## Crystals that contain oxygen: net spin moments per atom

For 6 crystals that contain oxygen, we worked out the net spin moments per atom. The method was HSEsol, and the program was VASP. The table shows the values. The relaxation of the structures was done beforehand, with LDA. We did not calculate the mean atomic mass. It comes directly from the formula of each crystal.

| crystal | structure | mean atomic mass (u) | net moment per atom (μB) |
|---|---|---|---|
| LiCrO2 | C2/m | 22.73 | 0.0 |
| NaCrO2 | C2/m | 26.75 | 0.0 |
| VOF | R-3 | 28.65 | 0.7 |
| La2AlFeO6 | P4/mmm | 45.66 | 0.1 |
| Sr2HfRuO6 | I4/m | 55.08 | 0.2 |
| CrAuO2 | C2/m | 70.24 | 0.0 |

We split the table into two groups. The 3 crystals that contain chromium have a mean net spin moment per atom of 0.0 μB. The others average 0.3 μB. Looking at the net spin moment per atom and the mean atomic mass together, we find no clear relation between them.